Calculations with PBEsol in GPAW 26.7.0 supply the maximum atomic spin moment, formation energy and mean nearest-neighbour distance of the 12 crystals that contain nickel gathered in the following table. As for the mean atomic mass, it follows from the formula and involves no calculation. Whether every one of these crystals can be made is not something these calculations reveal, and some exist only on paper.

```json
[
  {"crystal": "Ni3Cu4", "structure": "C2/m", "mean atomic mass (u)": 61, "max. spin moment of an atom (μB)": 0.12, "formation energy (eV/atom)": 0.029, "mean nearest-neighbour distance (Å)": 2.463},
  {"crystal": "FeCoNiPd", "structure": "Pmmm", "mean atomic mass (u)": 70, "max. spin moment of an atom (μB)": 2.83, "formation energy (eV/atom)": -0.013, "mean nearest-neighbour distance (Å)": 2.531},
  {"crystal": "Mn3NiF8", "structure": "P-42m", "mean atomic mass (u)": 31, "max. spin moment of an atom (μB)": 4.41, "formation energy (eV/atom)": -1.948, "mean nearest-neighbour distance (Å)": 2.032},
  {"crystal": "MnFe2Ni3", "structure": "P4/mmm", "mean atomic mass (u)": 57, "max. spin moment of an atom (μB)": 2.47, "formation energy (eV/atom)": -0.017, "mean nearest-neighbour distance (Å)": 2.453},
  {"crystal": "CsNiF3", "structure": "cubic perovskite", "mean atomic mass (u)": 50, "max. spin moment of an atom (μB)": 1.58, "formation energy (eV/atom)": -2.076, "mean nearest-neighbour distance (Å)": 2.244},
  {"crystal": "CoNiCu3Pt", "structure": "P4mm", "mean atomic mass (u)": 84, "max. spin moment of an atom (μB)": 1.70, "formation energy (eV/atom)": 0.082, "mean nearest-neighbour distance (Å)": 2.496},
  {"crystal": "CoNi2Pd", "structure": "I-4m2", "mean atomic mass (u)": 71, "max. spin moment of an atom (μB)": 1.82, "formation energy (eV/atom)": 0.046, "mean nearest-neighbour distance (Å)": 2.532},
  {"crystal": "Al2Ni9Ge", "structure": "P-3m1", "mean atomic mass (u)": 55, "max. spin moment of an atom (μB)": 0.19, "formation energy (eV/atom)": -0.406, "mean nearest-neighbour distance (Å)": 2.479},
  {"crystal": "Fe9Ni2Pt", "structure": "P4/mmm", "mean atomic mass (u)": 68, "max. spin moment of an atom (μB)": 2.67, "formation energy (eV/atom)": 0.023, "mean nearest-neighbour distance (Å)": 2.455},
  {"crystal": "CoNiRu2", "structure": "Cm", "mean atomic mass (u)": 80, "max. spin moment of an atom (μB)": 0.95, "formation energy (eV/atom)": 0.132, "mean nearest-neighbour distance (Å)": 2.519},
  {"crystal": "MnCoNiGe", "structure": "F-43m", "mean atomic mass (u)": 61, "max. spin moment of an atom (μB)": 3.09, "formation energy (eV/atom)": -0.197, "mean nearest-neighbour distance (Å)": 2.468},
  {"crystal": "Co2NiRh", "structure": "Cmmm", "mean atomic mass (u)": 70, "max. spin moment of an atom (μB)": 1.66, "formation energy (eV/atom)": 0.057, "mean nearest-neighbour distance (Å)": 2.523}
]
```

Crystals with a larger mean nearest-neighbour distance mostly have a higher mean atomic mass as well. Against this tendency, FeCoNiPd has a larger mean nearest-neighbour distance than CoNiCu3Pt (2.531 Å against 2.496 Å) but a lower mean atomic mass (70 u against 84 u). Another counterexample involves Al2Ni9Ge and Fe9Ni2Pt. The mean nearest-neighbour distance of Al2Ni9Ge is larger, at 2.479 Å against 2.455 Å for Fe9Ni2Pt, whereas its mean atomic mass, 55 u, is lower than that of Fe9Ni2Pt, 68 u. Between Mn3NiF8 and CoNi2Pd lies the full spread in mean nearest-neighbour distance, from 2.032 Å to 2.532 Å. CoNiCu3Pt and Al2Ni9Ge have nearly the same mean nearest-neighbour distance (2.496 Å and 2.479 Å) but clearly different mean atomic masses (84 u and 55 u).